**Crystals that contain aluminium: band gaps**

Here are band gaps for 10 crystals that contain aluminium. The calculations used rVV10 and were carried out in Quantum ESPRESSO. Before these calculations, all structures had been relaxed with PBEsol. The mean atomic mass follows directly from the formula of each crystal.

```
crystal    structure  mean atomic mass (u)  band gap (eV)
Al2O3           R-3c                  20.4            6.2
ScAl4InN6       P3m1                  29.3            1.6
ScAl2GaN4      P-42m                  28.1            3.0
Y2AlInN4         R3m                  47.0            1.0
AlN         wurtzite                  20.5            4.2
ScAl2BN4       P-42m                  20.7            2.3
Hf4AlN3     P6_3/mmc                  97.9            0.0
AlCuBi2P2         C2                  95.1            0.0
Al2S3           R-3c                  30.0            2.5
Al2Cu         I4/mcm                  39.2            0.0
```

The mean atomic masses mostly run against the band gaps. A crystal with a larger band gap usually has a lower mean atomic mass. Compare ScAl2GaN4 with ScAl2BN4. The band gap of ScAl2GaN4, 3.0 eV, is larger than the 2.3 eV of ScAl2BN4. The mean atomic mass of ScAl2GaN4, 28.1 u, is higher than the 20.7 u of ScAl2BN4. This goes against the tendency.